Calculated maximum atomic spin moment, gap between filled and empty levels and outward shift of the neighbours of point defects in crystals that contain oxygen

The following table contains the calculated maximum atomic spin moment, gap between filled and empty levels and outward shift of the neighbours for 9 point defects in crystals that contain oxygen. All values were obtained with PBE in VASP 6.6.1.

\begin{tabular}{lrrrrr}
\hline
crystal & crystal structure & defect & max. spin moment of an atom (μB) & gap between filled and empty levels (eV) & mean outward shift of neighbours (Å) \\
\hline
TiMnO3 & R3c & Mn-on-Ti antisite, cell of 40 atoms & 4.26 & 0.34 & -0.037 \\
CrAuO2 & R-3m & O vacancy, cell of 27 atoms & 2.85 & 0.83 & -0.245 \\
Ta2VO6 & P4\_2/mnm & V-on-Ta antisite, cell of 36 atoms & 2.14 & 0.00 & 0.031 \\
Hf2TiVO8 & P2/m & V-on-Hf antisite, cell of 24 atoms & 1.03 & 0.07 & -0.087 \\
Ti2VGeO8 & Cmm2 & Ge-on-Ti antisite (site 1 of 2), cell of 24 atoms & 0.93 & 0.17 & -0.036 \\
SnSiO4 & P2\_1 & Si vacancy, cell of 23 atoms & 0.85 & 0.91 & -0.225 \\
InCuO2 & R-3m & Cu-on-In antisite, −2\% biaxial strain in the (0001) plane, cell of 28 atoms & 0.71 & 0.20 & -0.077 \\
WO3 & ReO3 type & W vacancy, cell of 31 atoms & 0.70 & 0.00 & 0.027 \\
Hf3GeO8 & P-43m & Hf vacancy, cell of 23 atoms & 0.47 & 0.00 & 0.154 \\
\hline
\end{tabular}

Crystals with a larger gap between filled and empty levels generally had a smaller outward shift of the neighbours, although the trend was not strict. For the Mn-on-Ti antisite in TiMnO3 and the V-on-Hf antisite in Hf2TiVO8, the relation was reversed: the Mn-on-Ti antisite in TiMnO3 had the larger gap between filled and empty levels (0.34 eV, compared with 0.07 eV), yet its outward shift of the neighbours (-0.037 Å) was larger than that of the V-on-Hf antisite in Hf2TiVO8 (-0.087 Å). The outward shift of the neighbours was largest for the Hf vacancy in Hf3GeO8 (0.154 Å) and smallest for the O vacancy in CrAuO2 (-0.245 Å).